## Band gap, electron affinity and ionisation energy calculated for sheets that contain hydrogen

We consider 6 sheets that contain hydrogen. Their band gap, electron affinity and ionisation energy were calculated at the LDA level with GPAW 26.7.0 and are listed in the table. Prior to these calculations, the structures were relaxed with r2SCAN+D3(BJ).

```
crystal           form  band gap (eV)  electron affinity (eV)  ionisation energy (eV)
SnH4N2F2      2 layers          3.376                     2.8                     6.1
AlHO2     single layer          4.903                     0.9                     5.8
SiH       single layer          2.202                     2.9                     5.1
CaH2O2        3 layers          3.978                     1.1                     5.1
MgH2O2        2 layers          3.402                     1.2                     4.6
ZnCdH4O4      2 layers          2.040                     2.2                     4.2
```

Among these crystals, AlHO2 has the largest band gap, 4.903 eV, and ZnCdH4O4 the smallest, 2.040 eV. As a rule, though not without exceptions, the crystals with the larger electron affinities show the smaller band gaps. SnH4N2F2 runs against this trend. Its electron affinity is larger than that of ZnCdH4O4 (2.8 eV against 2.2 eV), yet its band gap is larger (3.376 eV against 2.040 eV).